Here the calculated Fermi velocities are shown for 10 crystals of space group P4/mmm. The values come from LDA (VWN) calculations carried out in FLEUR MaX-R8.1. The crystal structures used here were relaxed beforehand with PBE. The mean atomic mass is taken from the formula of each crystal and does not come from the calculations.

\begin{tabular}{lrr}
\hline
crystal & mean atomic mass (u) & mean Fermi velocity (×10⁵ m/s) \\
\hline
GeSb & 97.19 & 11.72 \\
GaBi & 139.35 & 9.85 \\
AlInNi2 & 64.80 & 7.01 \\
AlGaNi2 & 53.52 & 6.92 \\
AlTlNi2 & 87.19 & 6.52 \\
Al2NiRh & 53.89 & 4.54 \\
Al2RhIr & 87.27 & 4.48 \\
TaCo2Ag & 101.67 & 4.16 \\
ZrHfGe2 & 103.74 & 4.06 \\
YGaN2 & 46.66 & 3.33 \\
\hline
\end{tabular}

In this table, the Fermi velocity and the mean atomic mass show no clear relation to each other. The Fermi velocity does not move in a single direction along the series AlGaNi2 6.92 ×10⁵ m/s, AlInNi2 7.01 ×10⁵ m/s, AlTlNi2 6.52 ×10⁵ m/s. In this series, one element moves down a group while the rest stay the same. Looking at the Fermi velocity column, GeSb comes out on top with 11.72 ×10⁵ m/s and YGaN2 at the bottom with 3.33 ×10⁵ m/s.